Log entry: density and volume per atom of crystals of space group P-6m2

The table holds 16 crystals of space group P-6m2 with their density and volume per atom, all calculated with PBEsol using the unnamed plane-wave code.

\begin{tabular}{lrr}
\hline
crystal & density (g/cm³) & volume per atom (Å³) \\
\hline
Ti2Ta3N5 & 11.509 & 10.2 \\
Pd4SiGe & 10.238 & 14.2 \\
NbMoSiC & 7.260 & 13.1 \\
TaWMoN3 & 13.632 & 10.2 \\
Ca2SeS & 2.723 & 29.1 \\
LaCeAl2Sn2 & 6.294 & 25.1 \\
Co3Ir & 13.210 & 11.6 \\
Al3In & 4.334 & 18.7 \\
HfIn2CdO6 & 7.455 & 13.7 \\
Ca2BrCl3 & 2.155 & 34.2 \\
AgPd2Sn & 9.591 & 19.0 \\
Ta2VRu2N5 & 11.369 & 10.0 \\
Ta2MoN3 & 13.297 & 10.4 \\
KMg7 & 1.673 & 26.0 \\
AlInSn4As2 & 6.436 & 24.7 \\
NaLiSe2 & 3.556 & 21.9 \\
\hline
\end{tabular}

Of all rows, Ca2BrCl3 shows the largest volume per atom, at 34.2 Å³. The smallest volume per atom belongs to Ta2VRu2N5, at 10.0 Å³. As a rough rule, a higher density comes with a smaller volume per atom in these crystals. Compare Ta2MoN3 and Ta2VRu2N5. The density of Ta2MoN3 is higher (13.297 g/cm³ against 11.369 g/cm³), and still its volume per atom is larger (10.4 Å³ against 10.0 Å³). The higher density of Ta2MoN3 comes from its heavier atoms. The mean atomic mass is 83 u for Ta2MoN3 and 69 u for Ta2VRu2N5, which more than makes up for the larger volume per atom of Ta2MoN3. Averaged over the 4 crystals that contain nitrogen, the volume per atom is 10.2 Å³. For the rest it is 20.9 Å³.